Films that contain selenium: electron affinity, minimum direct gap and ionisation energy

Listed below are 7 films that contain selenium with their electron affinity, minimum direct gap and ionisation energy, as computed with RPBE in GPAW. Before these calculations, the structures had been relaxed with r2SCAN.

| crystal | crystal structure | film | electron affinity (eV) | minimum direct gap (eV) | ionisation energy (eV) |
|---|---|---|---|---|---|
| Li2Se(110) | antifluorite | 8.5 Å | 1.508 | 3.46 | 4.96 |
| SnPb2Se3(100) | Immm | 4.3 Å | 2.999 | 1.59 | 4.41 |
| PbSe(110) | rock salt | 13.2 Å | 3.509 | 0.99 | 4.50 |
| Hg2TeSe(11-20) | R3m | 4.6 Å | 3.531 | 1.43 | 4.96 |
| ZnHgSe2(11-20) | P3m1 | 6.2 Å | 3.984 | 1.60 | 5.59 |
| HfSe2(001) | P2_1/c | 6.6 Å | 4.549 | 1.49 | 6.01 |
| HfTiSe4(010) | P2_1/m | 7.7 Å | 5.016 | 0.92 | 5.84 |

A higher ionisation energy tends to accompany a larger electron affinity, though not in every case. Contrary to this tendency, the electron affinity of Li2Se(110) (1.508 eV) is smaller than that of PbSe(110) (3.509 eV), even though the ionisation energy of Li2Se(110) (4.96 eV) is higher than that of PbSe(110) (4.50 eV). The electron affinity ranges from 1.508 eV for Li2Se(110) to 5.016 eV for HfTiSe4(010).